Consider the 13 crystals that contain boron in the table below, whose formation energy, volume per atom and minimum direct gap have been obtained from PBE+D3(BJ) calculations run in the unnamed plane-wave code. Note that the column for the mean atomic mass comes from the formula alone and not from the calculations.

| crystal | structure | mean atomic mass (u) | formation energy (eV/atom) | volume per atom (Å³) | minimum direct gap (eV) |
|---|---|---|---|---|---|
| AlB3As4 | Imm2 | 44.89 | 0.5633 | 19.26 | 0.7 |
| BP | P-6m2 | 20.89 | 0.0135 | 15.45 | 0.7 |
| InB3P2N2 | Imm2 | 29.65 | 0.0990 | 14.29 | 0.7 |
| AlBPN | P-6m2 | 20.69 | −0.4396 | 14.08 | 0.5 |
| AlB3P2N2 | Imm2 | 18.67 | −0.2091 | 14.04 | 1.7 |
| InB3P2N2 | Pmm2 | 29.65 | 0.2493 | 13.58 | 0.5 |
| Al2B2AsN3 | Pmm2 | 24.07 | −0.3501 | 13.30 | 0.9 |
| GaB3P2N2 | Pmm2 | 24.01 | −0.0413 | 13.00 | 1.2 |
| AlB3P2N2 | Pmm2 | 18.67 | −0.1862 | 12.66 | 1.2 |
| GaB3AsN3 | Pmm2 | 27.39 | −0.1526 | 12.14 | 0.9 |
| BP | wurtzite | 20.89 | −0.4574 | 11.45 | 2.7 |
| Al3B5N8 | Pm | 15.44 | −0.7844 | 10.07 | 2.7 |
| AlBN2 | Imm2 | 16.45 | −0.9396 | 9.60 | 2.7 |

The formation energy is highest for AlB3As4, at 0.5633 eV/atom, and lowest for AlBN2, at −0.9396 eV/atom. If we order the crystals by mean atomic mass, the formation energy mostly increases along the list, so a higher mean atomic mass tends to come with a higher formation energy. One exception is BP (wurtzite) compared with AlB3P2N2 (Imm2). Its mean atomic mass of 20.89 u exceeds the 18.67 u of AlB3P2N2 (Imm2), while its formation energy of −0.4574 eV/atom is lower than the −0.2091 eV/atom of AlB3P2N2 (Imm2). The same kind of reversal occurs for Al2B2AsN3 relative to BP (P-6m2). Here Al2B2AsN3 is the crystal with the higher mean atomic mass, 24.07 u as opposed to 20.89 u, while its formation energy turns out to be lower than that of BP (P-6m2) (−0.3501 eV/atom against 0.0135 eV/atom). Along AlB3P2N2 (Pmm2) −0.1862 eV/atom, GaB3P2N2 −0.0413 eV/atom, InB3P2N2 (Pmm2) 0.2493 eV/atom, where only one element is exchanged for its heavier neighbour in the same group, the formation energy goes up each time.